Calculations with PW91 in FLEUR gave the Fermi velocity and density of states near the Fermi level of 6 crystals of space group R-3m that contain nitrogen, which are collected in the table. The structures used were those relaxed previously with PBEsol, a separate method. The column for mean atomic mass is obtained from the formula of each crystal and not from the calculations.

```
crystal  mean atomic mass (u)  mean Fermi velocity (×10⁵ m/s)  DOS within 0.2 eV of the Fermi level (states/eV per atom)
Ti2CN                      30                           6.048                                                      0.324
Zr2CN                      52                           8.169                                                      0.251
Zr2NO                      53                           7.129                                                      0.385
Zr2SN                      57                           5.661                                                      0.387
Zr2SeN                     69                           4.834                                                      0.429
Hf2CN                      96                           9.024                                                      0.223
```

The Fermi velocity ranges from 4.834 ×10⁵ m/s for Zr2SeN to 9.024 ×10⁵ m/s for Hf2CN. As a tendency, the crystals whose density of states near the Fermi level is higher show a lower Fermi velocity. Compared with Ti2CN, Zr2NO has a higher density of states near the Fermi level, 0.385 states/eV per atom against 0.324 states/eV per atom. Its Fermi velocity, however, is higher: 7.129 ×10⁵ m/s against 6.048 ×10⁵ m/s. For the 3 entries that contain carbon, the mean Fermi velocity comes to 7.747 ×10⁵ m/s. The rest of the table averages 5.875 ×10⁵ m/s.